Gap between filled and empty levels, distance to the site's neighbours and change in volume per atom of point defects in crystals that contain oxygen

I calculated gap between filled and empty levels, distance to the site's neighbours and change in volume per atom for 14 point defects in crystals that contain oxygen with r2SCAN+rVV10, using the unnamed plane-wave code. The results are collected in the table below.

| crystal | crystal structure | defect | gap between filled and empty levels (eV) | mean distance to neighbours (Å) | change in volume (%) |
|---|---|---|---|---|---|
| TiO2 | I4_1/amd | 5% H | 0.0 | 2.04 | 0.0 |
| GaCuO2 | Pna2_1 | Ge-doped, cell of 32 atoms | 0.0 | 1.78 | 0.6 |
| LiTaO3 | R3c | Pb-doped, cell of 40 atoms | 0.0 | 2.13 | 1.6 |
| LiNbO3 | R3c | Si-doped, cell of 40 atoms | 0.1 | 1.81 | -0.4 |
| Y2Si2O7 | C2/m | Fe-doped, cell of 33 atoms | 0.7 | 1.76 | 1.6 |
| MoO3 | Pnma | 25% Zr | 0.9 | 2.02 | 0.1 |
| BaCu2O2 | I4_1/amd | Ni-doped, cell of 30 atoms | 1.0 | 1.81 | -0.1 |
| BaBiO3 | C2/m | 25% As | 1.0 | 1.87 | -6.2 |
| Ba2In2O5 | Ima2 | S-doped, cell of 36 atoms | 1.3 | 2.42 | 3.4 |
| TaNO | P2_1/c | 4.17% P | 1.6 | 2.36 | 1.6 |
| YVO4 | I4_1/a | S-doped, cell of 24 atoms | 1.9 | 2.14 | 4.6 |
| NbVO5 | Cm | Ta-doped, cell of 28 atoms | 2.0 | 1.99 | -0.3 |
| LaAlO3 | R-3c | 25% P | 2.7 | 2.12 | 9.4 |
| SrBi2O4 | C2/m | 12.5% S | 2.9 | 2.50 | 12.8 |

The largest value of distance to the site's neighbours in this set, 2.50 Å, is that of SrBi2O4 with 12.5% S. The smallest, 1.76 Å, is that of Fe-doped Y2Si2O7. Crystals with a larger change in volume per atom mostly have a larger distance to the site's neighbours as well. This does not hold for Fe-doped Y2Si2O7 and Ta-doped NbVO5. Although Fe-doped Y2Si2O7 has the larger change in volume per atom (1.6 % against -0.3 %), its distance to the site's neighbours of 1.76 Å is smaller than that of Ta-doped NbVO5, 1.99 Å. Likewise, Ge-doped GaCuO2 does not follow the tendency when compared with BaBiO3 with 25% As. With 0.6 % it has the larger change in volume per atom (against -6.2 % for BaBiO3 with 25% As), while its distance to the site's neighbours is smaller than that of BaBiO3 with 25% As, at 1.78 Å versus 1.87 Å.